Crystals that contain gold: calculated volume per atom and density

For 9 crystals that contain gold I calculated the volume per atom and density with MACE-MPA-0, running the calculations in MACE 0.3.16. The results are in the table that follows. I did not calculate the mean atomic mass. It comes directly from the chemical formula.

| crystal | structure | mean atomic mass (u) | volume per atom (Å³) | density (g/cm³) |
|---|---|---|---|---|
| RbAuSe | Cmcm | 120 | 34.9 | 5.74 |
| K2MnAuCl6 | P-3m1 | 54 | 27.9 | 3.23 |
| Au2HgSiSe4 | I-42m | 117 | 26.4 | 7.38 |
| AuPd3Sn4 | C2/m | 124 | 21.5 | 9.56 |
| LuInAu2 | Heusler | 171 | 20.7 | 13.73 |
| Ni2Au4Pd3Sb3 | P3m1 | 132 | 20.3 | 10.84 |
| MgTa2Au | Pmmm | 146 | 17.8 | 13.59 |
| Ni5AgAu7Sn3 | Amm2 | 134 | 16.7 | 13.25 |
| AuPd | Fd-3m | 152 | 16.7 | 15.12 |

A higher mean atomic mass usually goes with a higher density here. Compare RbAuSe with Au2HgSiSe4. Although RbAuSe has the higher mean atomic mass, 120 u against 117 u, its density of 5.74 g/cm³ is lower than that of Au2HgSiSe4, 7.38 g/cm³. Although the atoms of RbAuSe are heavier than those of Au2HgSiSe4, RbAuSe is less dense. This follows from its larger volume per atom: 34.9 Å³, compared with 26.4 Å³.